## Table of work function and maximum atomic spin moment for films that contain nickel

For 10 films that contain nickel, the work function and maximum atomic spin moment were calculated with LDA, using VASP. The table collects the results. The structures used here come from an earlier relaxation with PBE.

```
crystal           crystal structure                     film  work function (eV)  max. spin moment of an atom (μB)
Mn2Fe4Ni3(10-10)                  –  10 Å, Mn at the surface                 4.2                             3.485
MnFe2CoNi2(001)                P2/m                    6.1 Å                 5.1                             3.032
MnNiGe(11-20)              P6_3/mmc                    8.2 Å                 5.0                             2.998
FeNi(001)                         –   9 Å, Fe at the surface                 4.6                             2.879
Fe2CoNi(100)                   Imm2                    7.4 Å                 4.6                             2.851
Fe4Ni3Ru2(10-10)                  –  10 Å, Ru at the surface                 5.1                             2.466
Ni2PdPt(100)                      –   9 Å, Pd at the surface                 5.5                             0.803
Ni3Pt(111)               Cu3Au type                   10.6 Å                 5.6                             0.691
Ni2CuPt(100)                      –   9 Å, Cu at the surface                 5.2                             0.620
Ni2Cu3Au(001)                     –  13 Å, Ni at the surface                 5.4                             0.519
```

There is a tendency for the work function to be smaller in crystals whose maximum atomic spin moment is larger. The tendency does not hold for MnFe2CoNi2(001) and Fe2CoNi(100). The maximum atomic spin moment of MnFe2CoNi2(001) is larger (3.032 μB against 2.851 μB), but its work function is larger (5.1 eV against 4.6 eV).